### Calculated values of lattice parameter b and density for crystals of space group Pnma that contain selenium

Calculations with PET-MAD-S 1.6, carried out in UPET, gave the lattice parameter b and density of 7 crystals of space group Pnma that contain selenium shown in the table.

```
crystal    b (Å)  density (g/cm³)
TiSe        3.46            6.015
CuPSe       3.73            4.960
CuSbSe2     4.00            5.891
BiSeI       4.26            6.562
LaSeBr      4.52            5.895
TlAgSe      4.68            8.656
NaScSe2O6   5.49            3.740
```

No clear relation between the lattice parameter b and the density was found in this table. The largest lattice parameter b in the set belonged to NaScSe2O6, at 5.49 Å, while TiSe had the smallest lattice parameter b, at 3.46 Å.